Below are calculated values of maximum atomic spin moment and mean nearest-neighbour distance for 8 films that contain copper. The calculations used PBEsol in SIESTA.

\begin{tabular}{lrrrr}
\hline
crystal & crystal structure & film & max. spin moment of an atom (μB) & mean nearest-neighbour distance (Å) \\
\hline
Co3Ni2Cu3(111) & – & 8 Å, Co at the surface & 1.7 & 2.44 \\
Ni2Cu(110) & – & 7 Å, Cu at the surface & 0.6 & 2.44 \\
NiCu(10-10) & R-3m & 3.6 Å & 0.6 & 2.38 \\
Ni2CuPt(110) & – & 8 Å, Cu at the surface & 0.7 & 2.46 \\
CoNiCu2(110) & Pmmm & 4.1 Å & 1.8 & 2.35 \\
NiCu2(100) & Immm & 3.7 Å & 0.6 & 2.40 \\
CoCu2(001) & I4/mmm & 5.5 Å & 1.6 & 2.45 \\
Al2CoCu3(11-20) & – & 8 Å, Co at the surface & 0.8 & 2.39 \\
\hline
\end{tabular}

Split the table into the 4 crystals that contain cobalt and the rest. The mean maximum atomic spin moment is 1.5 μB for the first group and 0.6 μB for the second. In this set, the maximum atomic spin moment does not follow the mean nearest-neighbour distance in any clear way.